**Calculated densities of states near the Fermi level of crystals of three elements**

We calculate the densities of states near the Fermi level of 13 crystals of three elements with mBEEF, using VASP 6.6.1, and collect the results in the table below. The structures come from a prior relaxation with PBEsol. The calculations do not produce the mean atomic mass, which follows from the chemical formula.

| crystal | structure | mean atomic mass (u) | DOS within 0.2 eV of the Fermi level (states/eV per atom) |
|---|---|---|---|
| LaAu2Ge2 | I4/mmm | 135.62 | 0.275 |
| FeSnPb | Ima2 | 127.25 | 0.519 |
| InFePb | Ima2 | 125.95 | 0.481 |
| LaRh2Ge2 | I4/mmm | 98.00 | 0.449 |
| LaRu2Ge2 | I4/mmm | 97.26 | 0.425 |
| LaCo2Ge2 | I4/mmm | 80.41 | 0.535 |
| NdAl2Ni | Cmcm | 64.22 | 0.848 |
| CeAl2Ni | Cmcm | 63.19 | 1.028 |
| Ti3CoS6 | R-3 | 39.49 | 0.531 |
| Ti3NiS6 | R-3 | 39.47 | 0.338 |
| Ti3FeS6 | R-3 | 39.18 | 0.429 |
| Ti3MnS6 | R-3 | 39.09 | 0.343 |
| Ti3VS6 | R-3 | 38.69 | 0.448 |

Knowing the density of states near the Fermi level of a crystal here says little about its mean atomic mass. With 1.028 states/eV per atom, CeAl2Ni tops the table in density of states near the Fermi level, and LaAu2Ge2 comes last with 0.275 states/eV per atom. Separating the 3 crystals that contain nickel from the rest gives mean values of density of states near the Fermi level of 0.738 states/eV per atom and 0.444 states/eV per atom, respectively.